The table covers 11 films with (001) faces that contain oxygen. Its columns give the electron affinity, band gap, surface energy and mean nearest-neighbour distance, as calculated with r2SCAN in VASP.

| crystal | crystal structure | film | electron affinity (eV) | band gap (eV) | surface energy (J/m²) | mean nearest-neighbour distance (Å) |
|---|---|---|---|---|---|---|
| CaSO4(001) | Cmcm | 7.0 Å | 1.211 | 6.275 | 0.4 | 1.6121 |
| LiScO2(001) | P4_12_12 | 6.6 Å | 1.325 | 3.872 | 1.3 | 1.9085 |
| YCrO3(001) | Pnma | 7.8 Å | 3.321 | 1.271 | 1.8 | 2.0027 |
| HfTiO4(001) | C2/m | 19.6 Å | 3.420 | 3.585 | 0.7 | 1.8996 |
| MgTi2O5(001) | Cmcm | 15.0 Å | 3.652 | 2.686 | 1.4 | 1.8605 |
| TaInO4(001) | P2/c | 10.3 Å | 3.744 | 3.272 | 1.5 | 1.9419 |
| HfSnO4(001) | P2_1/c | 10.7 Å | 3.943 | 3.028 | 1.6 | 2.0091 |
| KTcO4(001) | I4_1/a | 6.3 Å | 4.011 | 3.854 | 0.2 | 1.8866 |
| YVO4(001) | I4_1/a | 8.3 Å | 4.513 | 3.083 | 0.8 | 1.8164 |
| SiGeO4(001) | C2 | 19.0 Å | 4.756 | 3.664 | 1.4 | 1.6436 |
| Ta2O5(001) | C2/c | 8.1 Å | 5.253 | 3.422 | 1.7 | 1.8448 |

CaSO4(001) has the largest band gap in the table (6.275 eV). The smallest belongs to YCrO3(001) (1.271 eV). The band gap and the surface energy tend to move in opposite directions. A larger band gap usually goes with a lower surface energy. Ta2O5(001) and MgTi2O5(001) are an exception. Ta2O5(001) has the larger band gap (3.422 eV against 2.686 eV). Yet its surface energy is higher, at 1.7 J/m² against 1.4 J/m². The comparison of SiGeO4(001) with YVO4(001) also runs against the tendency. The band gap of SiGeO4(001) is 3.664 eV, and that of YVO4(001) is 3.083 eV. The surface energy of SiGeO4(001), however, is higher, at 1.4 J/m² compared with 0.8 J/m². The band gap is almost equal for LiScO2(001) (3.872 eV) and KTcO4(001) (3.854 eV). The surface energy is not: 1.3 J/m² against 0.2 J/m².